### Crystals that contain silicon: calculated minimum direct gaps

Calculations were carried out with SIESTA 5.4.2 at the AM05 level for 13 crystals that contain silicon. The minimum direct gaps obtained are listed below. All structures had been relaxed previously, using PBEsol. The mean atomic mass is not a result of the calculations but follows directly from the chemical formula.

| crystal | mean atomic mass (u) | minimum direct gap (eV) |
|---|---|---|
| SiO2 (P6_3/mmc) | 20.03 | 6.3 |
| SiO2 (P3_221) | 20.03 | 6.1 |
| Si3N4 (P6_3/m) | 20.04 | 4.3 |
| MgSiN2 (Pna2_1) | 20.10 | 4.6 |
| Si2SnO6 (C2) | 30.10 | 3.5 |
| Si2GeSnO8 (Imm2) | 31.29 | 2.3 |
| Zr3Si3N8 (R3) | 33.57 | 2.4 |
| Si7Ge (R3m) | 33.65 | 1.3 |
| SiGe5N8 (R-3m) | 35.95 | 2.1 |
| ZrHfSi2O8 (C222) | 37.82 | 3.5 |
| Cd2SiSnO6 (R3) | 46.76 | 1.7 |
| SiGe (R3m) | 50.36 | 0.7 |
| Hf3Si3N8 (R3) | 52.27 | 2.7 |

Of all entries, SiO2 (P6_3/mmc) has the largest minimum direct gap and SiGe the smallest, with 6.3 eV and 0.7 eV respectively. A tendency is observed for the minimum direct gap to be smaller where the mean atomic mass is higher. Hf3Si3N8 goes against this: its mean atomic mass is higher than that of Si7Ge (52.27 u against 33.65 u), yet its minimum direct gap is larger (2.7 eV against 1.3 eV). A further exception is observed for ZrHfSi2O8 and Si2GeSnO8: the mean atomic mass of ZrHfSi2O8 is higher (37.82 u against 31.29 u), but its minimum direct gap is larger than that of Si2GeSnO8 (3.5 eV against 2.3 eV). No conclusion on whether each of these crystals can be made is drawn from calculations of this kind. Some exist only on paper.